Each row of the table is one of 14 crystals of space group C2/m. The columns give the formation energy, density and volume per atom from PBE calculations. The unnamed code was used for all of them.

```json
[
  {"crystal": "Cd4Ni3", "formation energy (eV/atom)": 0.100, "density (g/cm³)": 8.3, "volume per atom (Å³)": 17.790},
  {"crystal": "Ag3AuSn4", "formation energy (eV/atom)": -0.037, "density (g/cm³)": 8.6, "volume per atom (Å³)": 23.933},
  {"crystal": "Al5GaAs6", "formation energy (eV/atom)": -0.196, "density (g/cm³)": 4.8, "volume per atom (Å³)": 18.806},
  {"crystal": "Al4Ni3", "formation energy (eV/atom)": -0.406, "density (g/cm³)": 4.7, "volume per atom (Å³)": 14.487},
  {"crystal": "Ir3RuSi8", "formation energy (eV/atom)": -0.431, "density (g/cm³)": 8.0, "volume per atom (Å³)": 15.522},
  {"crystal": "Cd3HgO4", "formation energy (eV/atom)": -0.793, "density (g/cm³)": 8.7, "volume per atom (Å³)": 14.432},
  {"crystal": "Nb2CN", "formation energy (eV/atom)": -0.819, "density (g/cm³)": 7.9, "volume per atom (Å³)": 11.072},
  {"crystal": "Zn6HgO7", "formation energy (eV/atom)": -1.070, "density (g/cm³)": 7.5, "volume per atom (Å³)": 11.191},
  {"crystal": "In2O3", "formation energy (eV/atom)": -1.469, "density (g/cm³)": 6.4, "volume per atom (Å³)": 14.444},
  {"crystal": "Zr3CN2", "formation energy (eV/atom)": -1.501, "density (g/cm³)": 7.0, "volume per atom (Å³)": 12.450},
  {"crystal": "Ga2O3", "formation energy (eV/atom)": -1.824, "density (g/cm³)": 5.7, "volume per atom (Å³)": 10.965},
  {"crystal": "Mg4Cd3O7", "formation energy (eV/atom)": -1.888, "density (g/cm³)": 5.7, "volume per atom (Å³)": 11.471},
  {"crystal": "La4CoPdO8", "formation energy (eV/atom)": -2.475, "density (g/cm³)": 6.7, "volume per atom (Å³)": 15.053},
  {"crystal": "Al2O3", "formation energy (eV/atom)": -2.973, "density (g/cm³)": 3.5, "volume per atom (Å³)": 9.656}
]
```

Of all crystals in the table, Ag3AuSn4 has the largest volume per atom, at 23.933 Å³. The smallest volume per atom belongs to Al2O3, at 9.656 Å³. A larger volume per atom usually means a higher formation energy in this table. The link is a tendency, not an exact one. La4CoPdO8 and Nb2CN do not fit the tendency. La4CoPdO8 has a larger volume per atom (15.053 Å³, against 11.072 Å³ for Nb2CN). Its formation energy is lower all the same (−2.475 eV/atom, against −0.819 eV/atom). In Al2O3 9.656 Å³, Ga2O3 10.965 Å³, In2O3 14.444 Å³, one element moves down its group. At each step the volume per atom increases. Consider the 7 crystals that contain oxygen. Their volume per atom averages 12.459 Å³. For all other crystals, the average is 16.294 Å³.